Calculated density and volume per atom of crystals that contain aluminium

Below are calculated values for 8 crystals that contain aluminium. The table gives the density and volume per atom, computed with PET-OMat-S in UPET. The mean atomic mass is not a result of the calculations. It follows from the formula.

```
crystal            density (g/cm³)  mean atomic mass (u)  volume per atom (Å³)
YTiAl2O6 (P-3m1)               4.3                 28.67                11.045
Al7Ni (Fmmm)                   3.4                 30.95                15.216
AlCoNi (I4mm)                  6.9                 48.20                11.546
AlGaCo2 (P4/mmm)               7.6                 53.64                11.774
AlGa2 (I4/mmm)                 5.1                 55.48                18.163
AlIn3P4 (R3m)                  4.1                 61.92                24.939
Al3Ga3Sb5P (P3m1)              4.5                 77.49                28.605
AlGaIn2Se6 (R3)                5.5                 80.02                24.138
```

The volume per atom and the mean atomic mass tend to rise together. A larger volume per atom usually comes with a higher mean atomic mass. Al7Ni and AlCoNi go against this. Al7Ni has a larger volume per atom (15.216 Å³ against 11.546 Å³), yet its mean atomic mass is lower (30.95 u against 48.20 u). At the top of the range in volume per atom is Al3Ga3Sb5P, with 28.605 Å³. At the bottom is YTiAl2O6, with 11.045 Å³.